For 11 crystals that contain zinc, the effective electron mass, effective hole mass and band gap were calculated with mBJ using VASP 6.6.1, and the results are given below. All calculations use crystal structures relaxed previously with PBE.

| crystal | structure | electron mass (mₑ) | hole mass (mₑ) | band gap (eV) |
|---|---|---|---|---|
| Zn2SiGeN4 | Pc | 0.297 | 0.9 | 3.50 |
| ZnCd3Te4 | P-43m | 0.145 | 0.3 | 1.80 |
| ZnHgSe2 | P3m1 | 0.108 | 0.3 | 0.92 |
| Zn4CdSe4S | Imm2 | 0.199 | 0.4 | 2.56 |
| Mg2ZnHgTe3Se | Aem2 | 0.195 | 0.4 | 1.69 |
| Zn3Cd4Te7 | Imm2 | 0.148 | 0.4 | 1.79 |
| Mg2Zn3O5 | R3m | 0.388 | 1.4 | 3.10 |
| MgZn4CdO6 | Cm | 0.360 | 1.2 | 2.53 |
| ZnHgTeSe | P3m1 | 0.086 | 0.2 | 0.66 |
| ZnCdTe2 | P3m1 | 0.156 | 0.4 | 1.81 |
| Mg2Zn5O7 | R3m | 0.377 | 1.4 | 2.88 |

Of all entries, Zn2SiGeN4 has the largest band gap (3.50 eV) and ZnHgTeSe the smallest (0.66 eV). Across the table, the effective electron mass tends to be larger in crystals whose band gap is larger. Zn2SiGeN4 and Mg2Zn5O7 go against this tendency. The band gap of Zn2SiGeN4 is larger (3.50 eV against 2.88 eV), yet its effective electron mass is smaller: 0.297 mₑ against 0.377 mₑ. The mean band gap is 1.09 eV for the 3 crystals that contain mercury and 2.50 eV for the others. At nearly equal band gap, 2.56 eV for Zn4CdSe4S and 2.53 eV for MgZn4CdO6, the two crystals differ clearly in effective electron mass, with 0.199 mₑ and 0.360 mₑ.